## Table of crystals that contain germanium with mean nearest-neighbour distance and density of states near the Fermi level

For 9 crystals that contain germanium I ran PBE calculations in the unnamed code. The table gives the resulting mean nearest-neighbour distance and density of states near the Fermi level. Unlike the other columns, the mean atomic mass needs no calculation. The formula gives it.

| crystal | structure | mean nearest-neighbour distance (Å) | DOS within 0.2 eV of the Fermi level (states/eV per atom) | mean atomic mass (u) |
|---|---|---|---|---|
| AuGe2SbTe5 | P3m1 | 2.9485 | 0.643 | 122.4 |
| GeSn | F222 | 2.8277 | 0.477 | 95.7 |
| Ca2Pd3Ge | R-3m | 2.7673 | 0.313 | 78.7 |
| Zr2Nb2Si3Ge | Pm | 2.5802 | 0.490 | 65.6 |
| NiPtGe2 | Pmn2_1 | 2.4490 | 0.332 | 99.8 |
| GePb4C3 | P3m1 | 2.3838 | 0.292 | 117.2 |
| Mg2HgGeO4 | R3m | 2.0860 | 0.184 | 48.2 |
| ZnGeO2 | P4/nmm | 2.0714 | 0.143 | 42.5 |
| Cu2GePbO4 | P-3m1 | 1.9281 | 0.383 | 58.9 |

The density of states near the Fermi level is highest for AuGe2SbTe5, with 0.643 states/eV per atom, and lowest for ZnGeO2, with 0.143 states/eV per atom. Crystals with a larger mean nearest-neighbour distance mostly have a higher density of states near the Fermi level too. One exception: GePb4C3 has a larger mean nearest-neighbour distance than Cu2GePbO4, 2.3838 Å against 1.9281 Å, but its density of states near the Fermi level is lower, 0.292 states/eV per atom against 0.383 states/eV per atom. Mean density of states near the Fermi level: 0.237 states/eV per atom for the 3 crystals that contain oxygen, 0.424 states/eV per atom for the rest.